**Films with (11-20) faces compared by surface energy, minimum direct gap and electron affinity**

For 7 films with (11-20) faces, we calculated the surface energy, minimum direct gap and electron affinity with PBEsol, using SIESTA 5.4.2. The results are collected in the table that follows.

| crystal | crystal structure | film | surface energy (J/m²) | minimum direct gap (eV) | electron affinity (eV) |
|---|---|---|---|---|---|
| GaIn3N4(11-20) | R3m | 6.9 Å | 1.43 | 0.8 | 4.5 |
| YTeF(11-20) | R-3m | 6.1 Å | 0.65 | 1.1 | 3.2 |
| InAlN2(11-20) | P3m1 | 8.3 Å | 1.59 | 1.1 | 4.2 |
| CaCu2S2(11-20) | P-3m1 | 15.4 Å | 0.84 | 1.5 | 2.4 |
| LiInO2(11-20) | R-3m | 9.5 Å | 1.56 | 1.5 | 3.9 |
| In2SbP(11-20) | P3m1 | 4.4 Å | 0.41 | 1.6 | 3.5 |
| BaSrI2F2(11-20) | R-3m | 8.5 Å | 0.14 | 3.4 | 1.9 |

The electron affinity ranges from 1.9 eV for BaSrI2F2(11-20) up to 4.5 eV for GaIn3N4(11-20). As a rule of thumb, the electron affinity follows the surface energy here. A crystal whose surface energy is higher mostly has an electron affinity that is larger. Compare CaCu2S2(11-20) and In2SbP(11-20): the surface energy is higher for CaCu2S2(11-20) (0.84 J/m², against 0.41 J/m²), while the electron affinity is smaller (2.4 eV, against 3.5 eV).